Calculated maximum shift of a host atom, defect formation energy and maximum gap near the Fermi level of point defects in crystals that contain sulfur

We start with a table of 6 point defects in crystals that contain sulfur. Its columns show the maximum shift of a host atom, defect formation energy and maximum gap near the Fermi level, each calculated with SIESTA at the vdW-DF-cx level.

\begin{tabular}{lrrrrr}
\hline
crystal & crystal structure & defect & max. shift of a host atom (Å) & defect formation energy (eV) & max. gap near the Fermi level (eV) \\
\hline
W3MoS8 & Imm2 & S vacancy (site 4 of 4), cell of 23 atoms & 0.0 & 3.6 & 0.218 \\
CdZnS2 & P3m1 & Cd-on-Zn antisite (site 2 of 2), cell of 32 atoms & 0.1 & 0.2 & 1.434 \\
Cd2HgSeS2 & P3m1 & Se-on-Hg antisite, +1.6\% biaxial strain in the (0001) plane, cell of 24 atoms & 0.2 & 1.8 & 0.283 \\
BiSb3Te4S2 & Cm & Te-on-Sb antisite (site 2 of 3), cell of 30 atoms & 0.4 & 0.9 & 0.229 \\
MgCdS2 & R-3m & O interstitial, cell of 29 atoms & 0.7 & -1.0 & 1.577 \\
ZrHfS4 & P-3m1 & O interstitial, +1.5\% biaxial strain in the (0001) plane, cell of 25 atoms & 0.9 & -1.4 & 0.709 \\
\hline
\end{tabular}

The maximum shift of a host atom and the defect formation energy tend to move in opposite directions in this table, although not without exception. Compare the Se-on-Hg antisite in Cd2HgSeS2 with the Cd-on-Zn antisite in CdZnS2. Although the Se-on-Hg antisite in Cd2HgSeS2 has the larger maximum shift of a host atom of the two (0.2 Å and 0.1 Å), its defect formation energy of 1.8 eV is higher than the 0.2 eV of the Cd-on-Zn antisite in CdZnS2. The maximum shift of a host atom ranges from 0.0 Å for the S vacancy in W3MoS8 up to 0.9 Å for the O interstitial in ZrHfS4. Each defect is neutral, and its energy is given for atoms exchanged with the pure elements.